Calculated electron affinity and band gap for films that contain oxygen

Using SIESTA and PBEsol+D3, the electron affinity and band gap were calculated for 8 films that contain oxygen, as listed in the table below. Each crystal structure had first been relaxed with PBE, and these calculations build on that.

| crystal | crystal structure | film | electron affinity (eV) | band gap (eV) |
|---|---|---|---|---|
| LaAlO3(100) | I4/mcm | 10.8 Å | 2.500 | 3.66 |
| ZnCdO2(11-20) | R3m | 3.4 Å | 3.645 | 1.71 |
| Mg2SnO4(100) | Pbam | 7.8 Å | 4.789 | 1.67 |
| Cd2SiO4(010) | Pbam | 9.7 Å | 4.735 | 0.50 |
| GeSnO4(001) | I4_1/a | 8.2 Å | 6.763 | 0.95 |
| Al2O3(100) | C2/m | 17.4 Å | 2.875 | 4.07 |
| Zn3CdO4(11-20) | P3m1 | 6.7 Å | 4.519 | 1.24 |
| Mg2ZnCdO4(11-20) | P3m1 | 6.7 Å | 3.878 | 1.63 |

The electron affinity mostly falls as the band gap rises. Mg2SnO4(100) and Zn3CdO4(11-20) go against this: Mg2SnO4(100) has a band gap of 1.67 eV and Zn3CdO4(11-20) one of 1.24 eV, but the electron affinity is 4.789 eV for Mg2SnO4(100) and 4.519 eV for Zn3CdO4(11-20), so that of Mg2SnO4(100) is larger. GeSnO4(001) has the largest electron affinity in the table, at 6.763 eV, and LaAlO3(100) the smallest, at 2.500 eV.